For each of 14 crystals that contain aluminium, the table gives the Debye temperature, density, Poisson's ratio and maximum zone-centre phonon frequency without LO shift as calculated with PET-OMat-S in UPET.

\begin{tabular}{lrrrr}
\hline
crystal & elastic Debye temperature (K) & density (g/cm³) & Poisson's ratio & max. phonon at Γ, no LO shift (cm⁻¹) \\
\hline
Al2AgAsSe2 (I-4m2) & 263.74 & 4.411 & 0.3138 & 381.4 \\
LuYMgAl (F-43m) & 286.02 & 5.433 & 0.2399 & 235.0 \\
TiTaAl2 (Pmmm) & 388.51 & 7.123 & 0.2904 & 309.8 \\
AlFeAu2O4 (R-3m) & 411.85 & 9.629 & 0.2714 & 696.4 \\
HfTa3Al2C2 (P3m1) & 420.68 & 11.043 & 0.2389 & 653.8 \\
Al3PtRhRu (P4mm) & 429.54 & 9.585 & 0.2909 & 382.5 \\
AlGa2Co2 (P-3m1) & 431.93 & 6.863 & 0.2842 & 365.4 \\
Al2Ni5Pd (I4/mmm) & 446.82 & 7.910 & 0.3178 & 347.3 \\
AlCuW2O8 (C2/c) & 476.14 & 7.431 & 0.2915 & 851.0 \\
AlGa3P3N (Pmm2) & 478.05 & 3.959 & 0.2398 & 485.8 \\
Ti4Al7Rh (Pmmm) & 512.66 & 4.268 & 0.2656 & 352.4 \\
Al4CoNiRu2 (R-3m) & 556.33 & 6.998 & 0.2560 & 340.7 \\
Ti2CrAl12Mo (P4/mmm) & 606.26 & 3.861 & 0.2037 & 368.4 \\
Al2O3 (R-3c) & 992.69 & 3.869 & 0.2358 & 718.9 \\
\hline
\end{tabular}

The highest maximum zone-centre phonon frequency without LO shift in the table belongs to AlCuW2O8, at 851.0 cm⁻¹, and the lowest to LuYMgAl, at 235.0 cm⁻¹. There is no evident connection here between maximum zone-centre phonon frequency without LO shift and Debye temperature.